For 14 crystals of space group Fm-3m, we calculated the mean nearest-neighbour distance and density with PBE in SIESTA, and the results are gathered in the table below. The mean atomic mass follows from the formula and does not depend on the calculations.

```
crystal    mean nearest-neighbour distance (Å)  mean atomic mass (u)  density (g/cm³)
Tl2SiF6                                  2.029                  61.2            5.849
ZrNbF6                                   2.081                  37.3            3.402
CsLiTa2O6                                2.195                  59.8            7.449
Ba2YTaO6                                 2.235                  64.1            6.884
KNa2ScF6                                 2.293                  24.4            2.250
Cs2NaYF6                                 2.417                  49.2            4.286
Cs2RbYF6                                 2.489                  55.4            3.965
K2AuPCl6                                 2.704                  51.9            3.185
TiMo3                                    2.738                  83.9            8.819
Ti3Mo                                    2.784                  59.9            5.987
NaGa3                                    2.980                  58.0            4.730
Cs2GeI6                                  3.107                 122.2            4.811
Na3Au                                    3.154                  66.5            4.569
Ca3Mg                                    3.581                  36.1            1.698
```

- TiMo3 has the highest density of the table, 8.819 g/cm³. At the other end is Ca3Mg, with 1.698 g/cm³.
- There is a general tendency for the density to be higher in crystals whose mean atomic mass is higher.
- Compare Cs2GeI6 with CsLiTa2O6. Although the mean atomic mass of Cs2GeI6 (122.2 u) is higher than that of CsLiTa2O6 (59.8 u), the density of Cs2GeI6 (4.811 g/cm³) is lower than that of CsLiTa2O6 (7.449 g/cm³).
- Why is Cs2GeI6 less dense than CsLiTa2O6 when its atoms are heavier? Density is the mean atomic mass over the volume per atom, and the volume per atom of Cs2GeI6 is 42.179 Å³, against 13.324 Å³ for CsLiTa2O6. The larger volume fully accounts for the lower density.

Calculations of this kind do not tell us whether all of these crystals can actually be made. Some of them exist only on paper.